The mean nearest-neighbour distance and band gap of sheets that contain tin from calculation

For 14 sheets that contain tin, the mean nearest-neighbour distance and band gap were computed with the unnamed code using PBEsol. The values are collected in the table below.

\begin{tabular}{lrr}
\hline
crystal & mean nearest-neighbour distance (Å) & band gap (eV) \\
\hline
TaSn2TeS5 & 2.50 & 0.00 \\
SiSnTe3S & 2.56 & 0.00 \\
NbSnS4 & 2.49 & 0.00 \\
Si3GeSn2P6 & 2.33 & 1.35 \\
SiSnSe3S & 2.45 & 0.15 \\
Sn3PbSe4 & 2.72 & 0.82 \\
Sn3SeS5 & 2.58 & 1.11 \\
MgSnO2 & 2.05 & 2.49 \\
MgCdSn2O4 & 2.07 & 1.91 \\
SnBi2Te4 & 3.08 & 0.71 \\
Sc2SnTe4 & 2.93 & 0.46 \\
VSnS4 & 2.40 & 0.00 \\
SnS & 2.56 & 1.26 \\
TaSnS4 & 2.48 & 0.00 \\
\hline
\end{tabular}

Across these crystals, band gap and mean nearest-neighbour distance appear to vary independently of one another.